### Sheets that contain selenium: ionisation energy, band gap and electron affinity

Here, 17 sheets that contain selenium are listed with their ionisation energy, band gap and electron affinity. Each value was computed with PBE in Quantum ESPRESSO 7.5. The structures used here come from an earlier relaxation with PBEsol.

```
crystal     ionisation energy (eV)  band gap (eV)  electron affinity (eV)
Sn2SeS                         4.3            1.0                    3.26
WSe2                           5.1            1.7                    3.41
PdPtSe2S2                      5.3            1.3                    4.02
WSeC                           4.2            0.0                    4.14
HgPSe2S                        5.8            1.5                    4.32
SnAsSe3                        5.1            0.7                    4.42
PtSnSe4                        5.4            0.8                    4.58
Sn3Se2S2O2                     6.3            1.6                    4.62
PtSnSe2S2                      5.9            1.3                    4.67
BiSb3Se6                       5.5            0.6                    4.87
HgSbSe2S                       5.8            0.8                    4.98
HfSeS                          5.7            0.7                    5.00
Sn3Se4S2                       6.2            1.0                    5.13
CrPSe4                         5.5            0.3                    5.19
Zr2Se3S                        5.6            0.4                    5.20
Zr3SeS5                        6.2            1.0                    5.24
GeSnSe3S                       5.9            0.3                    5.58
```

Among these crystals, the electron affinity is largest for GeSnSe3S, with 5.58 eV. It is smallest for Sn2SeS, with 3.26 eV. The electron affinity and the ionisation energy seem to rise together. There may be exceptions to this. The trend does not hold for Zr2Se3S and Sn3Se2S2O2. Zr2Se3S has an electron affinity of 5.20 eV, while Sn3Se2S2O2 has 4.62 eV. However, Zr2Se3S has an ionisation energy of 5.6 eV, which is lower than the 6.3 eV of Sn3Se2S2O2.